# Computed entropy at 298 K and volume per atom of crystals that contain arsenic

The table lists 8 crystals that contain arsenic. For each, the entropy at 298 K and volume per atom come from PET-OMAD-S calculations run in UPET 0.3.1.

```
crystal	structure	entropy at 298 K (J/(K·mol of atoms))	volume per atom (Å³)
SrAs2O6	P-31m	18	12.72
NiAsS	P2_13	27	14.76
NaFeAs	P4/nmm	29	17.16
GaAlAs2	P-4m2	31	22.84
ZnGeAs2	I-42d	34	22.43
Ga2InAs3	Imm2	36	24.46
GaIn3As3P	R3m	36	26.18
BaLiAs	P6_3/mmc	38	26.46
```

On the whole, the volume per atom is larger where the entropy at 298 K is higher. Not every pair follows the tendency. ZnGeAs2 has a higher entropy at 298 K than GaAlAs2 (34 J/(K·mol of atoms) against 31 J/(K·mol of atoms)), yet its volume per atom of 22.43 Å³ is smaller than the 22.84 Å³ of GaAlAs2. Of the crystals in the table, BaLiAs has the highest entropy at 298 K, 38 J/(K·mol of atoms), and SrAs2O6 the lowest entropy at 298 K, 18 J/(K·mol of atoms).